Computed Debye temperature, mean nearest-neighbour distance and Young's modulus of crystals that contain zinc

What follows is a table of 14 crystals that contain zinc with their Debye temperature, mean nearest-neighbour distance and Young's modulus. None of the values is measured. All were calculated at the Stillinger-Weber level using LAMMPS.

```
crystal         structure  elastic Debye temperature (K)  mean nearest-neighbour distance (Å)  Young's modulus (GPa)
ZnCd2TeSeS         Pmn2_1                         260.77                               2.5328                   77.4
ZnCd3Te2SeS            Cm                         235.29                               2.5450                   67.6
Zn3Cd2Te2Se3          R3m                         240.44                               2.5454                   69.1
ZnCd2Hg3Te6          P3m1                         162.19                               2.7541                   45.0
Zn3HgTe4            P-43m                         190.16                               2.6655                   52.6
Zn8Te4Se3S          I-4m2                         279.16                               2.4904                   85.2
Zn3CdHg2Te3Se3       P31m                         195.16                               2.5934                   55.4
CdZnS2               P3m1                         343.83                               2.3855                   98.9
ZnCdHgSe3            C222                         220.16                               2.5478                   65.7
ZnHg3Se4            P-43m                         185.62                               2.5379                   56.2
Zn4HgS5             I-4m2                         249.22                               2.3657                   56.9
ZnCd3Te3S             R3m                         215.29                               2.5682                   59.5
ZnCd4HgS6              Pm                         295.83                               2.4651                   88.2
Zn4Te3Se               Pm                         240.26                               2.5516                   68.8
```

On the whole, crystals with a larger mean nearest-neighbour distance have a lower Debye temperature, though there are exceptions. The tendency does not always hold. For Zn4Te3Se the mean nearest-neighbour distance is 2.5516 Å, for ZnHg3Se4 it is 2.5379 Å. The Debye temperature of Zn4Te3Se is 240.26 K, which is higher than the 185.62 K of ZnHg3Se4. No crystal in the table exceeds ZnCd2Hg3Te6 in mean nearest-neighbour distance, which reaches 2.7541 Å there, and none falls below Zn4HgS5, at 2.3657 Å.